# Crystals that contain boron: calculated maximum atomic spin moment, formation energy and volume per atom

This table covers 8 crystals that contain boron. The columns give maximum atomic spin moment, formation energy and volume per atom, calculated with PBE+U using VASP 6.6.1. The mean atomic mass comes directly from the formula, not from the calculations.

| crystal | mean atomic mass (u) | max. spin moment of an atom (μB) | formation energy (eV/atom) | volume per atom (Å³) |
|---|---|---|---|---|
| EuScNi4B4 (P4mm) | 47 | 6.67 | -0.260 | 12.00 |
| Eu2Re3B6 (C2/c) | 84 | 6.61 | -0.264 | 12.49 |
| Gd2Ni5B4 (C2/m) | 59 | 6.91 | -0.485 | 12.13 |
| MnB3O6 (Ibam) | 18 | 4.53 | -2.454 | 9.57 |
| CrCdB3O7 (Cmme) | 26 | 2.95 | -2.500 | 9.02 |
| MgVB3O7 (Cmme) | 18 | 1.91 | -2.733 | 8.85 |
| Sr2CoB2O6 (P2_1/c) | 32 | 2.68 | -2.833 | 13.01 |
| Sr2FeB2O6 (P2_1/c) | 32 | 3.74 | -2.887 | 13.21 |

Sorting by the maximum atomic spin moment roughly sorts the crystals by the formation energy as well, in the same direction. One exception involves Sr2FeB2O6 and MgVB3O7. Of the two, Sr2FeB2O6 has the larger maximum atomic spin moment, 3.74 μB to 1.91 μB. Its formation energy, at -2.887 eV/atom, is lower than the -2.733 eV/atom of MgVB3O7. The maximum atomic spin moment ranges from 1.91 μB for MgVB3O7 to 6.91 μB for Gd2Ni5B4.